Crystals that contain cadmium compared by bulk modulus and maximum zone-centre phonon frequency without LO shift

This table gives bulk modulus and maximum zone-centre phonon frequency without LO shift for 15 crystals that contain cadmium. None of these values are measured. They come from PET-OMat-S calculations carried out in UPET 0.3.1. The mean atomic mass in the table is not a result of the calculations. It follows directly from the formula.

| crystal | structure | mean atomic mass (u) | bulk modulus (GPa) | max. phonon at Γ, no LO shift (cm⁻¹) |
|---|---|---|---|---|
| CdGeB2C | Pmn2_1 | 43.73 | 89.48 | 1125 |
| MnZn3Cd2O6 | P3m1 | 47.66 | 106.43 | 542 |
| ZnCd3S4 | P-43m | 66.36 | 56.76 | 282 |
| Al4CdPt | R-3m | 69.24 | 85.32 | 280 |
| CdCu2HgS4 | P3m1 | 71.04 | 61.50 | 303 |
| Zn2Cd3HgS6 | Cm | 71.75 | 56.11 | 297 |
| CaCd | CsCl type | 76.24 | 29.37 | 139 |
| Cd3Ni4Ge3 | P2/m | 78.99 | 99.91 | 289 |
| ZnCdAs4 | F222 | 79.58 | 37.08 | 245 |
| Cd6TeSe3S2 | P2 | 91.92 | 48.44 | 252 |
| Cd5HgSe4S2 | P3m1 | 95.22 | 46.43 | 270 |
| Cd4Te2SeS | R3m | 101.98 | 40.11 | 249 |
| BeCd4Te4Se | R3m | 104.80 | 39.06 | 453 |
| Cd5HgTeSe5 | P3m1 | 107.09 | 41.34 | 180 |
| CdPb2Te2Se | P-3m1 | 143.50 | 43.42 | 129 |

Crystals with a higher maximum zone-centre phonon frequency without LO shift mostly have a higher bulk modulus as well, though this is a tendency and not a strict rule. The trend does not hold for BeCd4Te4Se and Al4CdPt. The maximum zone-centre phonon frequency without LO shift is 453 cm⁻¹ for BeCd4Te4Se and 280 cm⁻¹ for Al4CdPt, while the bulk modulus is 39.06 GPa and 85.32 GPa respectively, so the bulk modulus of BeCd4Te4Se is lower. If we separate out the 6 crystals that contain selenium, their mean bulk modulus comes to 43.13 GPa, against 69.11 GPa for the rest. The bulk modulus is highest for MnZn3Cd2O6 (106.43 GPa) and lowest for CaCd (29.37 GPa).